Calculated values of maximum atomic spin moment and defect formation energy for point defects in crystals that contain nitrogen

For 15 point defects in crystals that contain nitrogen, we calculated the maximum atomic spin moment and defect formation energy with PBEsol, using the unnamed code. The results are given below.

```json
[
  {"crystal": "Zr4CrN5", "crystal structure": "Immm", "defect": "Zr vacancy (site 2 of 2), cell of 29 atoms", "max. spin moment of an atom (μB)": 2.2, "defect formation energy (eV)": 4.086},
  {"crystal": "CrW2MoN4", "crystal structure": "Cm", "defect": "W vacancy (site 2 of 2), cell of 23 atoms", "max. spin moment of an atom (μB)": 1.2, "defect formation energy (eV)": -0.502},
  {"crystal": "TiSiN2O", "crystal structure": "Cc", "defect": "Ti vacancy, cell of 39 atoms", "max. spin moment of an atom (μB)": 0.6, "defect formation energy (eV)": 13.131},
  {"crystal": "ScInN2", "crystal structure": "P3m1", "defect": "Sc vacancy, −2% biaxial strain in the (0001) plane, cell of 35 atoms", "max. spin moment of an atom (μB)": 0.5, "defect formation energy (eV)": 10.348},
  {"crystal": "Ga2InN3", "crystal structure": "Cm", "defect": "Ga vacancy (site 1 of 4), cell of 23 atoms", "max. spin moment of an atom (μB)": 0.5, "defect formation energy (eV)": 7.610},
  {"crystal": "Ga3AlN4", "crystal structure": "Cm", "defect": "Ga vacancy (site 2 of 3), cell of 31 atoms", "max. spin moment of an atom (μB)": 0.5, "defect formation energy (eV)": 7.442},
  {"crystal": "Zr2SN2", "crystal structure": "P6_3/mmc", "defect": "Zr vacancy, cell of 39 atoms", "max. spin moment of an atom (μB)": 0.4, "defect formation energy (eV)": 11.552},
  {"crystal": "Si5GeN8", "crystal structure": "R-3m", "defect": "N interstitial, cell of 29 atoms", "max. spin moment of an atom (μB)": 0.3, "defect formation energy (eV)": 5.318},
  {"crystal": "GaInN2", "crystal structure": "P3m1", "defect": "N interstitial, cell of 37 atoms", "max. spin moment of an atom (μB)": 0.2, "defect formation energy (eV)": 3.074},
  {"crystal": "Si3N4", "crystal structure": "I-43d", "defect": "N interstitial, cell of 57 atoms", "max. spin moment of an atom (μB)": 0.2, "defect formation energy (eV)": 4.498},
  {"crystal": "B6PN5", "crystal structure": "P31m", "defect": "N interstitial, cell of 37 atoms", "max. spin moment of an atom (μB)": 0.2, "defect formation energy (eV)": 5.780},
  {"crystal": "Sc2Al2InN5", "crystal structure": "R3m", "defect": "In vacancy, cell of 39 atoms", "max. spin moment of an atom (μB)": 0.2, "defect formation energy (eV)": 4.195},
  {"crystal": "Al4GaInN6", "crystal structure": "Cm", "defect": "Ga interstitial, cell of 25 atoms", "max. spin moment of an atom (μB)": 0.1, "defect formation energy (eV)": 7.876},
  {"crystal": "AlBN2", "crystal structure": "Pmc2_1", "defect": "N vacancy (next to 2 Al and 2 B), cell of 63 atoms", "max. spin moment of an atom (μB)": 0.1, "defect formation energy (eV)": 4.596},
  {"crystal": "AlGa2N3", "crystal structure": "Imm2", "defect": "N vacancy (next to 1 Al and 3 Ga), cell of 29 atoms", "max. spin moment of an atom (μB)": 0.1, "defect formation energy (eV)": 4.251}
]
```

No systematic trend connects the maximum atomic spin moment with the defect formation energy in the table. The defect formation energy is highest for the Ti vacancy in TiSiN2O (13.131 eV) and lowest for the W vacancy in CrW2MoN4 (−0.502 eV). The defects are neutral, and their energies refer to atoms exchanged with the pure elements.